Here are calculated minimum direct gap and formation energy for 16 crystals that contain oxygen. The calculations were done with PBE in GPAW 26.7.0. The mean atomic mass is not a calculated result. It follows from the formula.

```
crystal    structure  minimum direct gap (eV)  mean atomic mass (u)  formation energy (eV/atom)
HfTiPb2O6       I4/m                    2.373                 73.68                      −2.368
KScSn2O6        Amm2                    1.726                 41.75                      −1.928
LiTaO3        P4/mbm                    2.741                 47.18                      −2.599
TiSnPb2O6       I4/m                    2.213                 67.70                      −1.808
KCaCO3F        P-6m2                    4.379                 22.60                      −2.447
YNbO4           Cmmm                    2.432                 40.97                      −3.047
Hf2TiGeO8      P-42m                    2.874                 50.46                      −2.861
Ba3ZnP2O      P4/mmm                    0.603                 79.33                      −1.243
SrZrO3           R3m                    3.839                 45.37                      −3.264
NbCuO3           R-3                    1.243                 40.89                      −1.881
BaCaHf2O6       Imm2                    4.098                 63.04                      −3.280
ZnIn2O4       spinel                    1.185                 51.29                      −1.495
GeO2              C2                    3.562                 34.88                      −1.533
NaHf2BiO6       P4mm                    2.795                 68.49                      −2.570
Na2SnTeO6        R-3                    1.161                 38.83                      −1.445
CaZrO3        I4/mcm                    3.744                 35.86                      −3.249
```

- I see a general tendency for a larger minimum direct gap to go with a lower formation energy.
- One case against the trend: for KCaCO3F the minimum direct gap is 4.379 eV and the formation energy is −2.447 eV/atom, for YNbO4 the minimum direct gap is 2.432 eV and the formation energy is −3.047 eV/atom. The larger minimum direct gap here comes with the higher formation energy.
- For the crystals that contain calcium, 3 in all, the minimum direct gap averages 4.074 eV. For the remaining ones it averages 2.211 eV.